Calculated lattice parameter c and density for crystals of space group Pmn2_1 that contain tin

Below are lattice parameter c and density of 8 crystals of space group Pmn2_1 that contain tin. They come from r2SCAN calculations run in GPAW.

| crystal | c (Å) | density (g/cm³) |
|---|---|---|
| Pd2GeSn | 6.3720 | 9.43 |
| Si3Sn | 6.9803 | 3.60 |
| Cu2ZnSnS4 | 6.3090 | 4.59 |
| CuAg2Sn | 5.9742 | 9.53 |
| Ag2SiSn | 6.6749 | 7.51 |
| Pt2SiSn | 6.1263 | 12.86 |
| Pd2SiSn | 6.2874 | 8.72 |
| Mg2Cu2SnSb | 6.1786 | 5.87 |

For the lattice parameter c, CuAg2Sn marks the low end of the table and Si3Sn the high end. As a tendency, a higher density goes with a smaller lattice parameter c.

The tendency does not hold for Pd2GeSn and Mg2Cu2SnSb. Pd2GeSn has a higher density (9.43 g/cm³ vs. 5.87 g/cm³). Its lattice parameter c is nonetheless larger (6.3720 Å vs. 6.1786 Å). The 3 crystals that contain copper have a mean lattice parameter c of 6.1539 Å. The others average 6.4882 Å.